The following net spin moment per atom and formation energy of 16 crystals of three elements come from calculations I ran in VASP 6.6.1 with PBE.

```
crystal               net moment per atom (μB)  formation energy (eV/atom)
Mn6W6C (Fd-3m)                           0.000                       -0.07
CoAgAu2 (Pmm2)                           0.439                        0.24
Sc3Mn3Sn2 (P-6m2)                        1.050                       -0.10
V2Fe3Sn3 (Ibam)                          0.768                        0.23
MgMnF4 (Cmmm)                            0.833                       -2.95
Co3SiP2 (Cmc2_1)                         0.000                       -0.49
LaCo4B (P6/mmm)                          0.571                       -0.21
Zr4Mn5Cr3 (P6_3/mmc)                     0.279                       -0.12
MnTlNi2 (Heusler)                        1.072                        0.15
Co21B6Sb2 (Fm-3m)                        0.643                       -0.18
Fe3NiPt2 (C2/m)                          1.618                       -0.09
Rb7VAs4 (Pmn2_1)                         0.000                       -0.36
Ti2Ni21B6 (Fm-3m)                        0.000                       -0.36
MnFeB2 (Amm2)                            0.802                       -0.45
NaVS2 (P-3m1)                            0.500                       -1.02
Zr5Al3Co (P6_3/mcm)                      0.000                       -0.35
```

The net spin moment per atom and the formation energy do not follow each other in any clear way here. At the top end of formation energy is CoAgAu2 with 0.24 eV/atom. At the bottom end is MgMnF4 with -2.95 eV/atom.